# Crystals that contain iodine: density and mean nearest-neighbour distance from calculation

The values in the table are the density and mean nearest-neighbour distance of 7 crystals that contain iodine, each calculated with SevenNet-0+D3(BJ) in SevenNet.

| crystal | structure | density (g/cm³) | mean nearest-neighbour distance (Å) |
|---|---|---|---|
| CsSnI2Br | P4/mmm | 4.39 | 3.239 |
| LaYGeI2 | R3m | 5.25 | 3.054 |
| Cs2PtI6 | Fm-3m | 5.59 | 2.994 |
| CsRbPtI6 | F-43m | 5.53 | 2.984 |
| SbAsI6 | R3 | 5.06 | 2.826 |
| CdI2O6 | P2_12_12_1 | 5.51 | 1.911 |
| AlI3O9 | P6_3 | 5.03 | 1.844 |

The highest density belonged to Cs2PtI6 (5.59 g/cm³), the lowest to CsSnI2Br (4.39 g/cm³). In this table, the density and the mean nearest-neighbour distance showed no clear relation to each other. The density hardly separated CsRbPtI6 from CdI2O6 (5.53 g/cm³ against 5.51 g/cm³). The mean nearest-neighbour distance did, at 2.984 Å against 1.911 Å.